### Density of states near the Fermi level and work function across sheets that contain tantalum

This covers 7 sheets that contain tantalum. The density of states near the Fermi level and work function in the table were all obtained from PBE calculations in GPAW. The structures themselves come from an earlier relaxation with PBE+D3(BJ), not with the method used here.

| crystal | form | DOS within 0.2 eV of the Fermi level (states/eV per atom) | work function (eV) |
|---|---|---|---|
| Hf3TaSe7S | single layer | 0.3 | 4.97 |
| TaNbPdS6 | 2 layers | 0.2 | 5.61 |
| ZrTaS4 | 2 layers | 0.4 | 5.28 |
| TaNbS4 | 2 layers | 0.7 | 6.08 |
| TaS2 | 5 layers | 0.5 | 5.14 |
| TaSnSeS3 | 2 layers | 0.4 | 5.42 |
| TaSnSe4 | single layer | 0.4 | 5.31 |

I don't see any clear relation between the density of states near the Fermi level and the work function in this table. The work function ranges from 4.97 eV for Hf3TaSe7S up to 6.08 eV for TaNbS4.